## Table of silicon-doped crystals with their computed substitution energy, maximum atomic spin moment, change in volume per atom and distance to the site's neighbours

Each row is one of 7 silicon-doped crystals, and the columns give the substitution energy, maximum atomic spin moment, change in volume per atom and distance to the site's neighbours. The numbers are calculated, using r2SCAN+rVV10 as implemented in the unnamed code.

| crystal | crystal structure | defect | substitution energy (eV) | max. spin moment of an atom (μB) | change in volume (%) | mean distance to neighbours (Å) |
|---|---|---|---|---|---|---|
| BN | P-6m2 | Si-doped, cell of 48 atoms | 8.73 | 0.1 | 11.9 | 1.92 |
| BaO2 | I4/mmm | Si-doped, cell of 24 atoms | 4.34 | 0.2 | 6.7 | 1.65 |
| LiNbO3 | R3c | Si-doped, cell of 40 atoms | 2.71 | 0.3 | -0.4 | 1.81 |
| TaGaCd2P4 | Pmm2 | Si-doped, cell of 32 atoms | 2.25 | 0.1 | -0.1 | 2.59 |
| CdGeP2 | I-42d | Si-doped, cell of 32 atoms | 1.56 | 0.2 | 0.5 | 2.48 |
| AlFeCo2 | Heusler | Si-doped, cell of 32 atoms | -0.47 | 3.0 | -0.5 | 2.40 |
| Fe | bcc | Si-doped, cell of 32 atoms | -1.19 | 2.8 | -1.0 | 2.47 |

The change in volume per atom is largest for Si-doped BN (11.9 %) and smallest for Si-doped Fe (-1.0 %). As a rough pattern, crystals with a larger change in volume per atom also tend to have a higher substitution energy, though not every pair follows it. Si-doped CdGeP2 and Si-doped LiNbO3 go against the trend. Si-doped CdGeP2 has the larger change in volume per atom of the two (0.5 % versus -0.4 %), but its substitution energy of 1.56 eV is lower than the 2.71 eV we get for Si-doped LiNbO3.

We treat the defects as neutral, and the energies refer to exchanging atoms with the pure elements.